### Elastic constant C12 and elastic constant C13 of crystals that contain oxygen

Below are the elastic constant C12 and elastic constant C13 for 11 crystals that contain oxygen. All values come from SevenNet-l3i5 calculations that I ran in SevenNet.

| crystal | C12 (GPa) | C13 (GPa) |
|---|---|---|
| KBe2BCl2O3 (R32) | 42 | 17.37 |
| Li2NbBiO6 (P4/m) | 105 | 36.68 |
| LaTaTe2O2 (R-3m) | 89 | 88.59 |
| Lu2AlGaO6 (R3) | 153 | 109.63 |
| RuBiO3 (R3c) | 165 | 112.91 |
| ZrTiMn2O6 (R3) | 136 | 95.19 |
| ScAlO3 (R-3c) | 3312 | 95.89 |
| InCuC2O6 (R-3) | 109 | 59.51 |
| SrAl2Ge2O8 (P-3) | 71 | 45.66 |
| Zr2SnPbO6 (P4/mmm) | 83 | 82.61 |
| LiEuO2 (R-3m) | 50 | 32.52 |

I see a tendency for the elastic constant C12 to follow the elastic constant C13: where the elastic constant C13 is higher, the elastic constant C12 is mostly higher too. One exception is LaTaTe2O2: its elastic constant C13 is higher than that of InCuC2O6 (88.59 GPa against 59.51 GPa), yet its elastic constant C12 is lower (89 GPa against 109 GPa). Zr2SnPbO6 and Li2NbBiO6 do not follow the tendency either. With 82.61 GPa against 36.68 GPa, Zr2SnPbO6 has the higher elastic constant C13, but its elastic constant C12 is lower, at 83 GPa compared with 105 GPa for Li2NbBiO6.